## Volume per atom, formation energy and density across crystals of two elements

We calculate the volume per atom, formation energy and density of 6 crystals of two elements with PET-OMat-S, running UPET, and collect the results in this table. The calculations do not produce the mean atomic mass. We compute it from the formula.

| crystal | structure | volume per atom (Å³) | formation energy (eV/atom) | mean atomic mass (u) | density (g/cm³) |
|---|---|---|---|---|---|
| Ti3Al | P6_3/mmc | 16.74 | −0.278 | 42.65 | 4.23 |
| ZrCd2 | I4/mmm | 21.61 | −0.112 | 105.35 | 8.09 |
| InSi | I-4m2 | 21.62 | 0.431 | 71.45 | 5.49 |
| NbP | zinc blende | 21.85 | −0.069 | 61.94 | 4.71 |
| SiGe | C2/m | 21.96 | 0.016 | 50.36 | 3.81 |
| AgCl | zinc blende | 27.70 | −0.592 | 71.66 | 4.30 |

In most cases, a crystal whose density is higher also has a higher mean atomic mass. Ti3Al breaks the pattern relative to SiGe. Its density is higher (4.23 g/cm³ against 3.81 g/cm³), while its mean atomic mass is lower (42.65 u against 50.36 u). The atoms of SiGe occupy 21.96 Å³ each, compared with 16.74 Å³ for Ti3Al. This larger volume per atom outweighs the heavier atoms and makes SiGe the less dense of the two.